Calculated surface energy, density of states near the Fermi level and work function of films that contain tantalum

In this example we computed the surface energy, density of states near the Fermi level and work function of 14 films that contain tantalum. Every calculation used PBE and was run in SIESTA.

| crystal | crystal structure | film | surface energy (J/m²) | DOS within 0.2 eV of the Fermi level (states/eV per atom) | work function (eV) |
|---|---|---|---|---|---|
| HfTaNbC3(110) | I4mm | 6.8 Å | 1.53 | 0.2 | 3.2 |
| TaNb2C3(001) | Immm | 14.3 Å | 3.08 | 0.4 | 3.6 |
| TiTaN2(10-10) | P-3m1 | 5.1 Å | 1.97 | 0.7 | 3.7 |
| TaN(11-20) | WC type | 5.9 Å | 3.23 | 0.6 | 4.0 |
| TaVC2(11-20) | R-3m | 4.6 Å | 3.37 | 0.6 | 4.0 |
| TaSi2(0001) | P6_222 | 19.8 Å | 2.43 | 0.6 | 4.1 |
| Ta2NbSiC2(110) | I4mm | 4.4 Å | 1.87 | 0.6 | 4.1 |
| HfTa2C3(10-10) | P-3m1 | 5.5 Å | 3.81 | 0.5 | 4.2 |
| ZrTaIr2Si2(100) | Pmn2_1 | 5.8 Å | 2.78 | 0.9 | 4.2 |
| TaNb3(110) | Fm-3m | 7.0 Å | 2.30 | 1.4 | 4.2 |
| Ta2W(110) | P4/mmm | 4.6 Å | 2.87 | 1.1 | 4.2 |
| TaCo2Ag(110) | Heusler | 8.5 Å | 2.17 | 0.9 | 4.4 |
| TaPd3(100) | I4/mmm | 7.9 Å | 2.19 | 0.8 | 4.5 |
| TaVP2(010) | Imm2 | 8.2 Å | 2.77 | 0.7 | 4.6 |

Looking down the work function column, we found the largest value for TaVP2(010) (4.6 eV) and the smallest for HfTaNbC3(110) (3.2 eV). Next we compared the work function with the density of states near the Fermi level. Crystals with a larger work function mostly had a higher density of states near the Fermi level as well, though not in every case. The trend did not hold for every pair. HfTa2C3(10-10) had the larger work function (4.2 eV against 3.7 eV), yet its density of states near the Fermi level (0.5 states/eV per atom) was lower than that of TiTaN2(10-10) (0.7 states/eV per atom). It was also useful to average by group. For the 4 crystals that contain niobium, the mean work function came to 3.8 eV, compared with 4.2 eV for the remaining crystals.